## Crystals of space group P-6m2 that contain germanium and their Fermi velocity and lattice parameter a

For 7 crystals of space group P-6m2 that contain germanium, the Fermi velocity and lattice parameter a were calculated with r2SCAN, using the unnamed code, and the results are collected in the following table. The mean atomic mass is included for reference. It is derived from the formula, not from the calculations.

```
crystal,mean Fermi velocity (×10⁵ m/s),a (Å),mean atomic mass (u)
Mo2GeC,4.63,3.00,69
ZrWGe2,3.91,3.94,105
RuMoGe,5.42,4.23,90
CaAlGe,6.98,4.23,47
EuAlGe,2.48,4.26,84
LaAlGe,4.46,4.28,80
SrAlGe,6.18,4.30,62
```

The Fermi velocity ranges from 2.48 ×10⁵ m/s for EuAlGe to 6.98 ×10⁵ m/s for CaAlGe. In general, a higher Fermi velocity goes together with a lower mean atomic mass. Compare RuMoGe with LaAlGe. The Fermi velocity is higher for RuMoGe (5.42 ×10⁵ m/s, against 4.46 ×10⁵ m/s), while the mean atomic mass of RuMoGe is higher (90 u, against 80 u).